Crystals of four elements: formation energy and volume per atom

Calculated formation energy and volume per atom for 10 crystals of four elements. Method PBEsol, program VASP 6.6.1.

| crystal | formation energy (eV/atom) | volume per atom (Å³) |
|---|---|---|
| Sr2BiSb2P (Imma) | -0.53 | 31.57 |
| ScGaAsP (R3m) | -0.55 | 24.13 |
| GaIn3As2N2 (Pmm2) | 0.04 | 19.87 |
| InB5Sb4P2 (P3m1) | 0.27 | 17.92 |
| Cs2InTlH6 (Fm-3m) | -0.05 | 17.70 |
| TaNbW2S8 (Pm) | -0.73 | 17.66 |
| AlGaCu6F12 (R-3m) | -1.63 | 13.81 |
| Ba3ZrRu2O9 (P4/mmm) | -2.40 | 13.31 |
| LiAlGeO4 (I-4) | -2.33 | 12.20 |
| HfTi2CrN4 (Cmmm) | -1.58 | 9.56 |

Where the formation energy is higher, the volume per atom is mostly larger too. InB5Sb4P2 and Sr2BiSb2P go against the trend. Formation energy: 0.27 eV/atom and -0.53 eV/atom. Volume per atom: 17.92 Å³ and 31.57 Å³, so the volume per atom of InB5Sb4P2 is smaller.

The largest volume per atom belongs to Sr2BiSb2P (31.57 Å³) and the smallest to HfTi2CrN4 (9.56 Å³). Crystals that contain phosphorus: 3, mean volume per atom 24.54 Å³. All others: mean 14.87 Å³. The results do not establish that all these crystals can be prepared. Several may exist only on paper.